Here we look at 11 sheets that contain molybdenum. Their density of states near the Fermi level, work function and maximum atomic spin moment, given in the table, come from calculations with PBE carried out in GPAW 26.7.0.

```
crystal,DOS within 0.2 eV of the Fermi level (states/eV per atom),work function (eV),max. spin moment of an atom (μB)
ZrTaMoSe6,0.5,5.002,0.78
ZrTaMoTe6,0.6,4.639,0.30
VMoSe4,0.5,5.429,0.61
ZrHfMoSe6,0.4,5.303,1.46
CrMoGe2S6,0.4,5.223,2.74
VMo2S6,0.3,5.582,0.35
ReWMo2Te8,0.3,4.078,0.33
ZrTaMoS6,0.5,5.521,1.19
TaVMo2Se8,0.6,5.432,0.43
ZrTiMoS6,0.5,5.688,1.08
CrMoPb2Te6,0.7,4.876,2.54
```

The maximum atomic spin moment is largest for CrMoGe2S6, at 2.74 μB, and smallest for ZrTaMoTe6, at 0.30 μB. Sorting the crystals by work function leaves the maximum atomic spin moment scattered, so within this table the two are not clearly related.